# Computed maximum shift of a host atom and defect formation energy for a set of point defects in crystals that contain aluminium

Here we compare 12 point defects in crystals that contain aluminium in terms of their maximum shift of a host atom and defect formation energy. The values were computed with PET-OMat-S+D3(BJ), using UPET.

```
crystal    crystal structure                                                                                      defect  max. shift of a host atom (Å)  defect formation energy (eV)
AlInCdO4                Imma                                                           Al interstitial, cell of 29 atoms                            1.6                          0.84
LaScAl2O6               Imm2                                                                Sc vacancy, cell of 39 atoms                            0.4                         11.82
AlGa2As3                P3m1                                                  Ga vacancy (site 1 of 2), cell of 23 atoms                            0.3                          3.21
Al2InBP4                P3m1                                                  Al vacancy (site 1 of 2), cell of 31 atoms                            0.3                          3.74
AlAs             zinc blende                                                           As interstitial, cell of 55 atoms                            1.9                          4.33
Al2SeS                     –                                                         Se vacancy, sheet, cell of 35 atoms                            0.3                          2.83
AlBPN                    R3m                                                          Al-on-P antisite, cell of 28 atoms                            0.2                          4.02
AlGaIn2N4              I-42m                                                                Ga vacancy, cell of 31 atoms                            0.3                          7.01
Al2GaInN4                 Pm                                                           Cu interstitial, cell of 33 atoms                            0.2                          4.06
Al3GaO6                   R3                                           Ga-on-Al antisite (site 2 of 3), cell of 70 atoms                            0.1                          3.12
Al3InP4                 P3m1                                                                In vacancy, cell of 31 atoms                            0.5                          3.80
GaAlAs2                   Cm  As-on-Al antisite (site 1 of 2), −0.8% biaxial strain in the (100) plane, cell of 32 atoms                            0.1                          2.16
```

The defect formation energy does not follow the maximum shift of a host atom in any recognisable way across this set. The defect formation energy spans a range from 0.84 eV for the Al interstitial in AlInCdO4 to 11.82 eV for the Sc vacancy in LaScAl2O6.